## Fermi velocity, maximum atomic spin moment and degree of spin polarisation near the Fermi level of crystals that contain iron

The table collects r2SCAN results from VASP for the Fermi velocity, maximum atomic spin moment and degree of spin polarisation near the Fermi level of 11 crystals that contain iron. We take the mean atomic mass from the formula, so it does not depend on the calculations.

| crystal | mean atomic mass (u) | mean Fermi velocity (×10⁵ m/s) | max. spin moment of an atom (μB) | degree of spin polarisation (%) |
|---|---|---|---|---|
| FeCo2Pb (Heusler) | 95 | 9.569 | 3.161 | 84 |
| AlFeCo2 (Heusler) | 50 | 6.271 | 2.898 | 39 |
| GaFeCo2 (Heusler) | 61 | 5.020 | 2.914 | 5 |
| FeNi2Si (Heusler) | 50 | 4.675 | 3.013 | 29 |
| AlFeRe2 (Pmmm) | 114 | 4.195 | 2.311 | 1 |
| GaFe (CsCl type) | 63 | 3.636 | 2.421 | 73 |
| FeNiPt2 (P3m1) | 126 | 3.630 | 3.095 | 59 |
| FeW3 (Fm-3m) | 152 | 3.320 | 2.520 | 22 |
| FeCo (WC type) | 57 | 3.155 | 2.809 | 75 |
| Fe2P (antifluorite) | 48 | 2.966 | 1.372 | 73 |
| TaFe2W (Heusler) | 119 | 2.785 | 1.903 | 55 |

FeCo2Pb has the largest maximum atomic spin moment in the table (3.161 μB), and Fe2P has the smallest maximum atomic spin moment (1.372 μB). Crystals with a larger maximum atomic spin moment tend to have a higher Fermi velocity as well, although the trend is not strict.

FeNiPt2 departs from this trend: its maximum atomic spin moment is larger than that of AlFeCo2 (3.095 μB against 2.898 μB), yet its Fermi velocity is lower (3.630 ×10⁵ m/s against 6.271 ×10⁵ m/s). Crystals that contain cobalt, 4 in number, reach a mean maximum atomic spin moment of 2.946 μB, while the others reach 2.376 μB.